**The effective electron mass and minimum direct gap of crystals of space group Cc from calculations**

In this section we compare 12 crystals of space group Cc. With PBE in CP2K 2026.2, we calculate their effective electron mass and minimum direct gap, which the table lists. The crystal structures come from an earlier relaxation with PBEsol.

```
crystal,electron mass (mₑ),minimum direct gap (eV)
GaCuSeS,0.09,0.521
Ge2SnN4,0.17,1.062
Cd4SiS6,0.19,1.531
Al2InN3,0.24,2.098
SiGe5N8,0.31,2.930
SrGa2O4,0.36,2.977
BaGa2O4,0.36,3.079
SiSnN2O,0.42,2.583
SiGeN2O,0.43,3.864
LiNbSO2,0.59,0.946
HfSiN2O,0.83,3.845
ZrSiN2O,2.10,3.405
```

As a rule, the table shows a larger effective electron mass for crystals whose minimum direct gap is larger. SiGe5N8 does not follow this trend. Its minimum direct gap is larger than that of LiNbSO2 (2.930 eV against 0.946 eV), but its effective electron mass is smaller (0.31 mₑ against 0.59 mₑ).

Calculations of this kind do not show whether all of these crystals can be made, and some of them exist only on paper.